### Minimum optical phonon frequency, maximum zone-centre phonon frequency without LO shift and mean nearest-neighbour distance for a set of crystals of three elements

For this exercise we computed the minimum optical phonon frequency, maximum zone-centre phonon frequency without LO shift and mean nearest-neighbour distance of 13 crystals of three elements with PET-OMat-S, using UPET 0.3.1, and collected the results in the following table.

| crystal | structure | min. optical phonon at Γ (cm⁻¹) | max. phonon at Γ, no LO shift (cm⁻¹) | mean nearest-neighbour distance (Å) |
|---|---|---|---|---|
| Co6MoSi6 | P6/mmm | −74 | 494 | 2.358 |
| Hf3RuN2 | Cc | 87 | 576 | 2.167 |
| HfAlPd6 | P4/mmm | 56 | 234 | 2.766 |
| Al3Ni5Ge2 | P4/mmm | 57 | 356 | 2.518 |
| AlNiCu2 | F-43m | 167 | 303 | 2.495 |
| CaZrTe3 | P6_3/mmc | −134 | 228 | 3.079 |
| EuGeN2 | P3m1 | 94 | 693 | 2.017 |
| CaCu2Sb2 | P-3m1 | 37 | 195 | 2.708 |
| K4CdP2 | R-3m | 49 | 325 | 2.937 |
| HfSiSe | P4/nmm | 88 | 329 | 2.678 |
| TaSi5C6 | P31m | 178 | 809 | 1.909 |
| TaNb4N5 | Amm2 | 108 | 569 | 2.239 |
| TiWO5 | Pmm2 | 36 | 960 | 1.864 |

As for the mean nearest-neighbour distance, the two ends of the range are marked by CaZrTe3 with 3.079 Å and by TiWO5 with 1.864 Å. There is a general tendency in the table for the maximum zone-centre phonon frequency without LO shift to decrease as the mean nearest-neighbour distance increases. You can see an exception in K4CdP2 and CaCu2Sb2: K4CdP2 has the larger mean nearest-neighbour distance of the two, 2.937 Å compared with 2.708 Å, and still its maximum zone-centre phonon frequency without LO shift (325 cm⁻¹) is higher than that of CaCu2Sb2 (195 cm⁻¹).

When you look through the phonon frequencies in the table, keep in mind that a negative value stands for an imaginary frequency, so any such value shows that the structure is not stable in this form.